**Values of effective electron mass, density and band gap for crystals of space group Cmc2_1 that contain nitrogen**

Calculations with PBEsol in VASP yield the effective electron mass, density and band gap of the 13 crystals of space group Cmc2_1 that contain nitrogen in the table.

| crystal | electron mass (mₑ) | density (g/cm³) | band gap (eV) |
|---|---|---|---|
| TaNb2N5 | 0.381 | 7.16 | 0.8 |
| ScAl2N3 | 0.839 | 3.39 | 2.8 |
| Ti2SN2 | 0.959 | 2.93 | 1.3 |
| AlB2N3 | 0.457 | 3.49 | 4.8 |
| Zr3N2O3 | 1.159 | 5.12 | 2.8 |
| Ti3N2O3 | 1.268 | 4.01 | 1.7 |
| Sc2AlN3 | 0.478 | 3.63 | 0.7 |
| BaSrSi2N4 | 0.428 | 4.85 | 2.8 |
| Mg2AsN3 | 0.271 | 3.80 | 2.6 |
| Al3PN2 | 0.377 | 2.98 | 2.4 |
| InB2N3 | 0.766 | 6.05 | 2.5 |
| LiGe2N3 | 0.303 | 4.85 | 2.9 |
| Ti2SeN2 | 0.889 | 3.70 | 0.8 |

No evident pattern links the density to the effective electron mass among these crystals. Averaged over the 4 crystals that contain aluminium, the density is 3.37 g/cm³, against 4.72 g/cm³ for the rest. Of the crystals listed, TaNb2N5 has the highest density, at 7.16 g/cm³, and Ti2SN2 the lowest density, at 2.93 g/cm³.